Table of formation energy and shear modulus for crystals that contain zinc

The table lists formation energy and shear modulus for 9 crystals that contain zinc, calculated at the SevenNet-l3i5 level with SevenNet.

\begin{tabular}{lrrr}
\hline
crystal & structure & formation energy (eV/atom) & shear modulus (GPa) \\
\hline
Zn4Te3Se & P3m1 & -0.516 & 19.2 \\
Zn4TeSeS2 & Cm & -0.652 & 20.4 \\
Mg5Zn3Cd2Te10 & Pm & -0.671 & 13.7 \\
Zn7HgS8 & Pm & -0.711 & 26.1 \\
Zn5Cd2SeS6 & R3m & -0.726 & 22.1 \\
MgZnSe2 & P6\_3mc & -0.967 & 17.0 \\
BaZnSeO & Pm & -1.642 & 11.1 \\
SrZnO2 & R-3m & -2.004 & 14.8 \\
MgScZnAl3O8 & R3m & -2.843 & 85.5 \\
\hline
\end{tabular}

In this set, formation energies and shear moduli vary without any clear connection. The formation energies span -2.843 eV/atom (MgScZnAl3O8) to -0.516 eV/atom (Zn4Te3Se).